### Crystals that contain carbon and their mean nearest-neighbour distance and density

Calculations with PBE in Quantum ESPRESSO gave the mean nearest-neighbour distance and density of 12 crystals that contain carbon. The table shows the results. The mean atomic mass is set by the formula of each crystal. The calculations do not affect it.

```
crystal,structure,mean nearest-neighbour distance (Å),density (g/cm³),mean atomic mass (u)
SiC7,Amm2,1.597,3.356,14.0
NiCO3,R-3c,1.454,4.270,23.7
CoCO3,R-3c,1.461,4.150,23.8
Si3C,R3m,2.031,2.697,24.1
Ti3AlC,Pm-3m,2.263,4.154,36.5
Si9Sn2C,P3,2.225,3.437,41.8
Zr2TiC3,Immm,2.269,6.072,44.4
Zr4C3N,Pm-3m,2.340,6.724,51.9
LaC2,I4/mmm,1.744,5.275,54.3
Nb2AlC,P6_3/mmc,2.358,6.374,56.2
Hf2Ti2C3N,R3m,2.216,9.267,62.8
La2Zn4AsPC2,P4mm,2.300,5.861,66.9
```

The mean atomic mass tends to follow the mean nearest-neighbour distance. When the mean nearest-neighbour distance is larger, the mean atomic mass is mostly higher. Ti3AlC and LaC2 break the pattern. The mean nearest-neighbour distance is 2.263 Å for Ti3AlC and 1.744 Å for LaC2. The mean atomic mass is 36.5 u for Ti3AlC and 54.3 u for LaC2, so that of Ti3AlC is lower. Nb2AlC has the largest mean nearest-neighbour distance in the table, 2.358 Å. NiCO3 has the smallest, 1.454 Å.